This table covers 11 sheets that contain vanadium. For each it gives net spin moment per atom and density of states near the Fermi level, as calculated with PBE+D3(BJ) using GPAW 26.7.0.

| crystal | form | net moment per atom (μB) | DOS within 0.2 eV of the Fermi level (states/eV per atom) |
|---|---|---|---|
| V2CO2 | 2 layers | 0.178 | 0.76 |
| VAsBr | turned 180°, As over V | 0.251 | 0.59 |
| HfVTe4 | single layer | 0.252 | 0.53 |
| TaVSnS6 | 2 layers | 0.136 | 0.52 |
| VRhGe2Te6 | 2 layers | 0.203 | 0.47 |
| VSnSeS3 | 2 layers | 0.135 | 0.47 |
| HfVS4 | 4 layers | 0.168 | 0.45 |
| VPtSe3S | single layer | 0.152 | 0.44 |
| VSnS4 | 2 layers | 0.127 | 0.37 |
| VS2 | turned 180°, S over a hollow | 0.292 | 0.37 |
| VBrClO | single layer | 0.250 | 0.36 |

The net spin moment per atom and the density of states near the Fermi level show no clear relation here. Crystals that contain sulfur, 6 of them, have a mean density of states near the Fermi level of 0.44 states/eV per atom. The remaining ones have a mean of 0.54 states/eV per atom.